For each of 10 crystals that contain tin, the table records the mean nearest-neighbour distance, formation energy and band gap as calculated with rSCAN in VASP.

| crystal | structure | mean nearest-neighbour distance (Å) | formation energy (eV/atom) | band gap (eV) |
|---|---|---|---|---|
| Ge3Sn | P3m1 | 2.520 | 0.069 | 0.000 |
| Si4Ge7Sn5 | P3m1 | 2.501 | 0.128 | 0.000 |
| Si7Ge3Sn2 | P3m1 | 2.419 | 0.122 | 0.000 |
| Nb3GeSnC3 | Pmm2 | 2.159 | 0.371 | 0.000 |
| In3Ag2Sn | C2/m | 3.020 | 0.082 | 0.000 |
| Ti3GeSnC3 | P4/mmm | 2.264 | 0.063 | 0.000 |
| Ag3Pd3Sn2 | Pmm2 | 2.824 | -0.226 | 0.000 |
| TiSnPb2O6 | P4/mmm | 2.131 | -2.112 | 2.150 |
| La2SnPbO6 | R-3 | 2.178 | -2.645 | 2.640 |
| Zr2SnPb3O9 | Amm2 | 2.101 | -2.392 | 3.226 |

Of the crystals listed, Nb3GeSnC3 has the highest formation energy, at 0.371 eV/atom, and La2SnPbO6 the lowest, at -2.645 eV/atom. As a rule, though not without exceptions, the crystals whose formation energy is higher have the smaller band gap. The tendency does not hold for Zr2SnPb3O9 and La2SnPbO6. With a formation energy of -2.392 eV/atom, Zr2SnPb3O9 exceeds La2SnPbO6 (-2.645 eV/atom), while its band gap of 3.226 eV is larger than the 2.640 eV of La2SnPbO6. The 3 crystals that contain lead have a mean formation energy of -2.383 eV/atom, against 0.087 eV/atom for the others.